### A comparison of formation energy, density and lattice parameter a across crystals of space group R-3m that contain tellurium

This table summarizes calculated values of formation energy, density and lattice parameter a for 11 crystals of space group R-3m that contain tellurium. Each value comes from PBE+D3(BJ), as implemented in Quantum ESPRESSO 7.5.

| crystal | formation energy (eV/atom) | density (g/cm³) | a (Å) |
|---|---|---|---|
| As8Te9 | 0.00 | 6.55 | 4.03 |
| Sb8Te9 | -0.11 | 6.63 | 4.29 |
| Sb2Te3 | -0.12 | 6.62 | 4.28 |
| BiSbTe3 | -0.17 | 7.32 | 4.33 |
| Bi8Te9 | -0.21 | 8.22 | 4.41 |
| Bi2Te3 | -0.23 | 7.96 | 4.38 |
| PbBi6Te10 | -0.25 | 7.98 | 4.40 |
| Bi2Te2Se | -0.30 | 7.92 | 4.30 |
| Bi2TeSe2 | -0.31 | 7.84 | 4.23 |
| Ga2TeSe2 | -0.36 | 6.11 | 3.78 |
| LiAlTe2 | -0.61 | 5.17 | 3.98 |

On the whole, the density is higher where the lattice parameter a is larger, although the trend is not strict. An example of an exception is provided by Sb8Te9 and Bi2TeSe2. The lattice parameter a is larger for Sb8Te9 (4.29 Å) than for Bi2TeSe2 (4.23 Å), but the density is lower for Sb8Te9, at 6.63 g/cm³ against 7.84 g/cm³. If we separate the 6 crystals that contain bismuth from the rest, their mean lattice parameter a is 4.34 Å, against 4.07 Å for the others.